### Density, effective hole mass, volume per atom and minimum direct gap results for crystals that contain selenium

For 8 crystals that contain selenium, the density, effective hole mass, volume per atom and minimum direct gap were calculated at the PBE+D4 level in CP2K 2026.2. The results are tabulated below.

```json
[
  {"crystal": "Li4SeS", "structure": "R-3m", "density (g/cm³)": 2.3, "hole mass (mₑ)": 0.625, "volume per atom (Å³)": 16.444, "minimum direct gap (eV)": 3.62},
  {"crystal": "Li2Se", "structure": "antifluorite", "density (g/cm³)": 2.9, "hole mass (mₑ)": 0.571, "volume per atom (Å³)": 17.463, "minimum direct gap (eV)": 3.49},
  {"crystal": "MgZnSe2", "structure": "Cm", "density (g/cm³)": 4.2, "hole mass (mₑ)": 0.355, "volume per atom (Å³)": 24.751, "minimum direct gap (eV)": 1.71},
  {"crystal": "Bi2SeO2", "structure": "I4/mmm", "density (g/cm³)": 9.4, "hole mass (mₑ)": 0.490, "volume per atom (Å³)": 18.593, "minimum direct gap (eV)": 1.49},
  {"crystal": "Cd5Se2S3", "structure": "R3m", "density (g/cm³)": 5.1, "hole mass (mₑ)": 0.272, "volume per atom (Å³)": 26.726, "minimum direct gap (eV)": 0.64},
  {"crystal": "ZnCdTeSe", "structure": "Pmm2", "density (g/cm³)": 5.6, "hole mass (mₑ)": 0.160, "volume per atom (Å³)": 28.719, "minimum direct gap (eV)": 0.59},
  {"crystal": "ZnCd3Te2Se2", "structure": "Pm", "density (g/cm³)": 5.6, "hole mass (mₑ)": 0.158, "volume per atom (Å³)": 30.227, "minimum direct gap (eV)": 0.39},
  {"crystal": "GaInSe2", "structure": "P6_3mc", "density (g/cm³)": 5.3, "hole mass (mₑ)": 0.129, "volume per atom (Å³)": 26.974, "minimum direct gap (eV)": 0.37}
]
```

In most cases, the crystals with the larger minimum direct gap also showed the larger effective hole mass. Against the tendency, MgZnSe2 shows a larger minimum direct gap than Bi2SeO2 (1.71 eV vs. 1.49 eV), while its effective hole mass is smaller (0.355 mₑ vs. 0.490 mₑ).

Of all entries, Li4SeS had the largest effective hole mass (0.625 mₑ) and GaInSe2 the smallest (0.129 mₑ). The 3 crystals that contain cadmium had a mean effective hole mass of 0.197 mₑ, the others one of 0.434 mₑ.